## Computed lattice parameter a and density for crystals of space group Fmmm that contain oxygen

The following table gives lattice parameter a and density for 6 crystals of space group Fmmm that contain oxygen. The values were obtained with rigid-ion Morse, as implemented in LAMMPS. The mean atomic mass is not a calculated result but follows directly from the formula.

```
crystal        a (Å)  mean atomic mass (u)  density (g/cm³)
ZrSi4GeSn2O16  5.883                  32.1             5.34
Si6GeSnO16     5.670                  25.7             4.79
SnSiO4         5.589                  35.1             2.50
SiGeO4         5.421                  27.5             2.33
ZrSiO4         5.635                  30.6             2.02
TiSiO4         5.491                  23.3             1.87
```

ZrSi4GeSn2O16 shows the largest lattice parameter a in the table, 5.883 Å, while SiGeO4 shows the smallest, 5.421 Å. Crystals with a higher density mostly have a larger lattice parameter a as well. The tendency fails for SnSiO4 and ZrSiO4. Although SnSiO4 has the higher density, 2.50 g/cm³ against 2.02 g/cm³, its lattice parameter a of 5.589 Å is smaller than the 5.635 Å of ZrSiO4. The mean lattice parameter a is 5.714 Å for the 3 crystals that contain tin and 5.516 Å for all others.